Results for crystals of space group Pmm2 that contain oxygen: effective electron mass, mean nearest-neighbour distance and band gap

The table below lists the effective electron mass, mean nearest-neighbour distance and band gap of 9 crystals of space group Pmm2 that contain oxygen, calculated with PBEsol in VASP 6.6.1. The mean atomic mass in the table was taken from the formula, not calculated.

| crystal | electron mass (mₑ) | mean nearest-neighbour distance (Å) | band gap (eV) | mean atomic mass (u) |
|---|---|---|---|---|
| Na2CdSiO4 | 0.265 | 2.02 | 0.6 | 31.3 |
| ZrGe2SnO8 | 0.227 | 1.93 | 0.9 | 40.3 |
| CaSn2PbO6 | 0.269 | 2.11 | 1.4 | 58.1 |
| TaNbO5 | 0.607 | 1.89 | 1.9 | 50.6 |
| LiHf2AlO6 | 0.484 | 1.96 | 2.2 | 48.7 |
| Mg2HfTiO6 | 0.466 | 1.92 | 2.6 | 37.1 |
| ZrHfSn2O8 | 0.877 | 1.98 | 2.9 | 52.9 |
| CaHfSnPbO6 | 0.613 | 2.12 | 3.3 | 64.0 |
| SrCaZr2O6 | 0.634 | 2.12 | 3.3 | 40.6 |

The effective electron mass hardly separated TaNbO5 (0.607 mₑ) from CaHfSnPbO6 (0.613 mₑ). The band gap did: 1.9 eV for TaNbO5, 3.3 eV for CaHfSnPbO6. Crystals with a larger effective electron mass mostly had a larger band gap as well, though not in every case.

An exception to this was found in TaNbO5 compared with Mg2HfTiO6: 0.607 mₑ against 0.466 mₑ for the effective electron mass, which is larger for TaNbO5, but 1.9 eV against 2.6 eV for the band gap, which is smaller for TaNbO5. Averaged over the 4 crystals that contain hafnium, the band gap was 2.8 eV. For the remaining crystals the mean was 1.6 eV.

Calculations of this kind do not show whether all of these crystals can be made, and some of them exist only on paper.